**A comparison of defect formation energy and outward shift of the neighbours across point defects in crystals that contain palladium**

The table below lists the defect formation energy and outward shift of the neighbours of 13 point defects in crystals that contain palladium, all calculated with MACE-MPA-0 in MACE 0.3.16.

| crystal | crystal structure | defect | defect formation energy (eV) | mean outward shift of neighbours (Å) |
|---|---|---|---|---|
| NiPdP | P-62m | Ni-on-Pd antisite, cell of 27 atoms | 0.008 | -0.07 |
| PdPtTe2Se2 | Pm | Te-on-Pd antisite, cell of 24 atoms | 1.312 | 0.23 |
| Pd3Pb2S2 | R-3m | Pd-on-Pb antisite (6-fold site), cell of 28 atoms | 1.527 | -0.06 |
| PdS | NiAs type | Pd vacancy, +2% biaxial strain in the (0001) plane, cell of 35 atoms | -0.133 | -0.01 |
| PdSe2 | Pa-3 | Pd-on-Se antisite, cell of 24 atoms | 0.253 | 0.03 |
| LaZnPd2 | P6_3/mmc | La vacancy, cell of 31 atoms | 3.477 | -0.03 |
| BaPd2 | cubic Laves | Pd vacancy, cell of 23 atoms | 0.599 | 0.04 |
| PdSeO3 | – | O vacancy (3-fold site), sheet, cell of 19 atoms | 2.443 | -0.30 |
| PdPtBiSb | P3m1 | Pt-on-Bi antisite, cell of 36 atoms | 1.301 | -0.12 |
| Cu3Au4PdSn4 | C2/m | Sn-on-Cu antisite (site 1 of 3), cell of 36 atoms | 0.502 | 0.11 |
| Pd2Rh | CdI2 type | Pd vacancy, cell of 26 atoms | 1.238 | -0.04 |
| PdSi | Pnma | Si-on-Pd antisite, cell of 32 atoms | 1.291 | 0.01 |
| Ga5Pd | I4/mcm | Ga vacancy (10-fold site), cell of 47 atoms | 0.302 | -0.12 |

In terms of outward shift of the neighbours, the table spans from the O vacancy in PdSeO3, at -0.30 Å, up to the Te-on-Pd antisite in PdPtTe2Se2, at 0.23 Å. Within this table, the outward shift of the neighbours and the defect formation energy show no clear relation to each other.

The defects considered here are neutral, and their energies refer to atoms exchanged with the pure elements.